Calculated distance to the site's neighbours and change in volume per atom of bismuth-doped crystals

We consider here 10 bismuth-doped crystals, whose distance to the site's neighbours and change in volume per atom were computed with LDA in CP2K 2026.2 and are listed in the table that follows.

| crystal | crystal structure | defect | mean distance to neighbours (Å) | change in volume (%) |
|---|---|---|---|---|
| Sb4Te3Se3 | P1 | Bi-doped, cell of 30 atoms | 3.07 | -0.635 |
| As2Te3 | R-3m | Bi-doped, cell of 35 atoms | 2.93 | -0.613 |
| Sb2Te3 | R-3m | Bi-doped, cell of 35 atoms | 3.01 | -0.378 |
| Mo4Te3Se3S2 | P3m1 | Bi-doped, cell of 36 atoms | 2.87 | -0.135 |
| PbTe | rock salt | Bi-doped, cell of 32 atoms | 3.16 | 0.071 |
| Si3Ge2Sn | P3m1 | Bi-doped, +1% biaxial strain in the (0001) plane, cell of 24 atoms | 2.66 | 0.687 |
| Si7Ge | Amm2 | Bi-doped, cell of 32 atoms | 2.61 | 1.768 |
| Ge2Sn3 | R-3m | Bi-doped, cell of 30 atoms | 2.85 | 2.312 |
| MoS2 | P6_3/mmc | Bi-doped, cell of 24 atoms | 2.84 | 4.186 |
| ZrTiS4 | P-3m1 | Bi-doped, cell of 24 atoms | 2.65 | 4.995 |

In most cases, the crystal with the larger change in volume per atom of a given pair is the one with the smaller distance to the site's neighbours. Compare Bi-doped PbTe with Bi-doped As2Te3. With 0.071 % against -0.613 %, Bi-doped PbTe has a larger change in volume per atom, yet its distance to the site's neighbours of 3.16 Å is larger than the 2.93 Å of Bi-doped As2Te3.